### Basal-plane product of resistivity and mean free path and elastic constant C11 computed for crystals of three elements

Listed below are 7 crystals of three elements together with their basal-plane product of resistivity and mean free path and elastic constant C11. All values were obtained from PBEsol calculations performed in the unnamed code.

```
crystal   structure  basal-plane product of resistivity and mean free path (×10⁻¹⁶ Ω m²)  C11 (GPa)
TiTaN2        P-6m2                                                                 16.6     616.31
YZrN2          R-3m                                                                 12.0     422.71
In2Ni3Pd      P-6m2                                                                 10.4     204.57
TiTaC2       P4/mmm                                                                  9.3     603.04
Cu2AgRh      P4/mmm                                                                  8.3     306.52
Zr2WN3        P-3m1                                                                  6.6     455.39
ZrTiN2       P4/mmm                                                                  6.4     497.52
```

Within the present data, the basal-plane product of resistivity and mean free path gives little indication of the elastic constant C11. For the 3 crystals that contain titanium, the elastic constant C11 averages 572.29 GPa. The other crystals average 347.30 GPa.